We calculated the band gaps of 7 crystals of space group R-3 that contain tin with PBE, using the unnamed plane-wave code, and the results are listed below. We list the mean atomic mass for reference. It is obtained from the formula alone.

| crystal | band gap (eV) | mean atomic mass (u) |
|---|---|---|
| Sn | 0.00 | 119 |
| CaSnF6 | 5.45 | 34 |
| MgSn6N | 0.00 | 94 |
| HfSn2Se6 | 0.35 | 99 |
| SnH | 1.58 | 60 |
| W6Sn | 0.00 | 175 |
| Hf2SnSe6 | 0.17 | 106 |

On the whole, a larger band gap goes with a lower mean atomic mass in this table. Expect some exceptions. Compare Hf2SnSe6 with MgSn6N: Hf2SnSe6 has a larger band gap (0.17 eV versus 0.00 eV), and still its mean atomic mass of 106 u is higher than the 94 u of MgSn6N.